For 10 point defects in crystals that contain selenium I calculated the distance to the site's neighbours, change in volume per atom and maximum gap near the Fermi level with PBEsol, running the calculations in VASP 6.6.1. The results are in the table that follows.

```
crystal,crystal structure,defect,mean distance to neighbours (Å),change in volume (%),max. gap near the Fermi level (eV)
NaInSe2,R-3m,14.3% Ti,2.621,-1.4,0.83
Zn3SeS2,Imm2,"Cd-doped, cell of 30 atoms",2.538,1.6,1.58
Cd4TeSe3,Pmm2,6.25% Al,2.449,-0.5,0.29
Cd4Se3S,R3m,"Zn-doped, cell of 32 atoms",2.427,-1.4,0.50
ZnSe,wurtzite,"5.56% Cu, +2% biaxial strain in the (0001) plane",2.410,-0.3,0.99
ZnCd4Se2S3,R3m,25% Al,2.401,-3.1,0.22
CdSe,wurtzite,25% Be,2.390,-10.3,0.79
Zn4SeS3,P3m1,8.33% As,2.379,0.8,1.34
K3SbSe4,R3c,"S-doped, cell of 32 atoms",2.354,-0.5,1.42
Na5H7Se4O18,P-1,"S-doped, cell of 34 atoms",1.367,5.7,2.54
```

A larger change in volume per atom usually goes with a larger maximum gap near the Fermi level here. Cd4TeSe3 with 6.25% Al and NaInSe2 with 14.3% Ti go against this: with −0.5 % against −1.4 %, Cd4TeSe3 with 6.25% Al has the larger change in volume per atom, while its maximum gap near the Fermi level (0.29 eV) is smaller than that of NaInSe2 with 14.3% Ti (0.83 eV).